The table lists 12 crystals of space group P4/mmm with their elastic constant C13, transverse speed of sound and density. Every value comes from my PET-MAD-S 1.6 calculations in UPET.

```
crystal     C13 (GPa)  transverse speed of sound (km/s)  density (g/cm³)
Cs2AgAsCl6      13.10                               1.9              3.8
GeSnS2          15.00                               2.5              4.7
NaLiCl2         15.71                               3.0              2.1
NaAgBr2         21.35                               1.7              4.8
LiPb            29.61                               1.1              8.0
WMoO6           45.61                               4.5              5.7
TiNbB2          79.10                               4.8              5.6
Ag3Au           81.99                               1.5             12.3
TaNbCN          83.48                               3.2             11.3
Ni2SO          114.87                               2.9              6.3
NbAl2Ir        137.91                               2.4              9.3
TaNbRu6        216.07                               2.6             12.6
```

There is a loose tendency for crystals with a higher elastic constant C13 to have a higher density too. One case that goes against this is TiNbB2 and LiPb: TiNbB2 has the higher elastic constant C13 of the two (79.10 GPa against 29.61 GPa), yet its density of 5.6 g/cm³ is lower than the 8.0 g/cm³ of LiPb.

Ni2SO is another exception: its elastic constant C13 is higher than that of Ag3Au (114.87 GPa against 81.99 GPa), yet its density is lower (6.3 g/cm³ against 12.3 g/cm³). Of all the crystals here, TaNbRu6 has the highest density, 12.6 g/cm³, and NaLiCl2 the lowest density, 2.1 g/cm³.